**Calculated values for films that contain aluminium, work function and density of states near the Fermi level**

For 11 films that contain aluminium we calculated the work function and density of states near the Fermi level with LDA, using CP2K 2026.2. The results are collected in the table below. The structures used here were first relaxed with PBEsol. The tabulated values were then calculated on those fixed structures.

| crystal | crystal structure | film | work function (eV) | DOS within 0.2 eV of the Fermi level (states/eV per atom) |
|---|---|---|---|---|
| Ti2AlMo(110) | Heusler | 4.4 Å | 4.4 | 1.60 |
| Ti4Al2CN(10-10) | P-3m1 | 10.4 Å | 3.7 | 0.72 |
| MnAlCdCu(110) | P4mm | 6.0 Å | 4.5 | 0.69 |
| AlNi(110) | CsCl type | 10.1 Å | 4.9 | 0.49 |
| TiAlN2(11-20) | P3m1 | 4.7 Å | 3.4 | 0.45 |
| Mg4AlSb(11-20) | R-3m | 7.0 Å | 4.1 | 0.44 |
| LaAl4Co(001) | Pmma | 13.8 Å | 3.4 | 0.44 |
| Al3Ag(001) | C2/m | 4.8 Å | 4.4 | 0.37 |
| Al3NiCu(11-20) | P3m1 | 6.1 Å | 4.7 | 0.36 |
| MgAl3Si2(010) | – | 7 Å, Si at the surface | 4.1 | 0.35 |
| AlCu4(10-11) | R-3m | 6.8 Å | 4.6 | 0.31 |

Group the rows into the 3 crystals that contain copper and the rest. The first group has a mean work function of 4.6 eV, the second a mean of 4.0 eV. No clear trend links work function to density of states near the Fermi level in this set of crystals.